### Calculated values of minimum direct gaps: crystals that contain fluorine

Listed here are 10 crystals that contain fluorine together with their minimum direct gaps, as calculated in VASP at the G0W0@PBEsol level. Before these calculations, the structures had been relaxed using PBEsol. The mean atomic mass is not a calculated result but follows directly from the formula.

```
crystal    structure  mean atomic mass (u)  minimum direct gap (eV)
CsAgClF       P4/mmm                    74                     2.95
CsKPtF6        F-43m                    53                     6.88
Cs2MgH2F2     I4/mmm                    47                     6.23
YOF             R-3m                    41                     7.22
MgCd2F6        P-3m1                    40                     6.79
LiAgF2          R-3m                    38                     4.01
GaF3            R-3c                    32                     9.03
CaClF         P4/nmm                    32                     8.91
AlF3            R-3c                    21                    12.49
AlF3       ReO3 type                    21                    13.16
```

As a rule, though not always, a higher mean atomic mass comes with a smaller minimum direct gap. CsKPtF6 and LiAgF2 run against this trend. The mean atomic mass of CsKPtF6 is higher (53 u versus 38 u), while its minimum direct gap is larger (6.88 eV versus 4.01 eV). The largest minimum direct gap here belongs to AlF3 (ReO3 type) (13.16 eV), and the smallest to CsAgClF (2.95 eV). The 3 crystals that contain caesium have a mean minimum direct gap of 5.35 eV. For the remainder the mean is 8.80 eV.